Calculated lattice parameter a, formation energy, density and band gap for 11 crystals of space group I-4. Method PBE+D3(BJ), program GPAW.

```
crystal     a (Å)  formation energy (eV/atom)  density (g/cm³)  band gap (eV)
Si4PbC5      7.13                       0.097             5.46          1.935
Si4SnC5      7.08                      -0.062             4.29          1.636
Si4GeC5      6.96                      -0.163             3.81          1.470
GaInCu2Te4   6.09                      -0.203             6.02          0.279
Ga2HgTe4     6.10                      -0.266             6.41          0.811
GaInCu2Se4   5.70                      -0.407             5.63          0.000
Ga2HgSe4     5.75                      -0.498             6.06          0.995
GaInCu2S4    5.41                      -0.602             4.59          0.417
Ga2HgS4      5.54                      -0.657             4.91          1.667
AlGaCu2S4    5.31                      -0.763             3.95          1.227
BAsO4        4.50                      -1.648             3.59          4.350
```

Range of formation energy: from -1.648 eV/atom for BAsO4 to 0.097 eV/atom for Si4PbC5. Crystals with a larger lattice parameter a mostly have a higher formation energy as well.

Ga2HgTe4 and GaInCu2Te4 go against the trend. Lattice parameter a: 6.10 Å and 6.09 Å. Formation energy: -0.266 eV/atom and -0.203 eV/atom, so the formation energy of Ga2HgTe4 is lower. Group series Ga2HgS4 -0.657 eV/atom, Ga2HgSe4 -0.498 eV/atom, Ga2HgTe4 -0.266 eV/atom: formation energy goes up at each step. Crystals that contain carbon: 3, mean formation energy -0.043 eV/atom. All others: mean -0.630 eV/atom.